This data set lists the mean nearest-neighbour distance, bulk modulus, Young's modulus and formation energy of 18 crystals of two elements, all calculated with MACE-MPA-0 in MACE 0.3.16.

```
crystal             mean nearest-neighbour distance (Å)  bulk modulus (GPa)  Young's modulus (GPa)  formation energy (eV/atom)
BaLi5 (P6/mmm)                                     3.15                11.6                  17.49                      0.0203
CuSe (P4_2/mmc)                                    2.42                60.1                  26.97                     −0.0847
BaH2 (Pnma)                                        2.66                35.8                  43.72                     −0.5644
ZnS (NiAs type)                                    2.55                92.6                  46.83                     −0.4962
GaAs (NiAs type)                                   2.69                70.8                  64.84                     −0.0285
Si5Sn3 (R3m)                                       2.46                71.0                  68.63                      0.1411
Ge7C (Amm2)                                        2.24                71.0                  81.86                      0.2799
YRh (CsCl type)                                    2.98               107.9                 104.97                     −0.8498
ScN (zinc blende)                                  2.12               141.8                 111.40                     −1.6646
Fe3Ni2 (Immm)                                      2.51               156.5                 172.92                      0.0107
Co2Cu3 (R-3m)                                      2.51               157.3                 182.96                      0.1162
ScNi3 (Cu3Au type)                                 2.62               151.8                 186.02                     −0.4034
Co3Pd (Pmmm)                                       2.46               178.7                 233.68                      0.0576
Ga2O3 (Pbcn)                                       1.96               201.2                 241.71                     −1.9390
Co11Rh (Pmm2)                                      2.47               201.9                 244.51                      0.0203
NbMo3 (P2/m)                                       2.75               293.9                 268.88                     −0.0699
AlW7 (Cmmm)                                        2.71               315.9                 312.63                      0.0014
ZrC (rock salt)                                    2.36               277.2                 459.77                     −0.8815
```

- The mean nearest-neighbour distance ranges from 1.96 Å for Ga2O3 to 3.15 Å for BaLi5.
- In this table, the mean nearest-neighbour distance and the Young's modulus show no clear relation to each other.
- GaAs and AlW7 are a useful pair to compare. Their mean nearest-neighbour distance is nearly equal, 2.69 Å and 2.71 Å, while the Young's modulus differs clearly, 64.84 GPa and 312.63 GPa.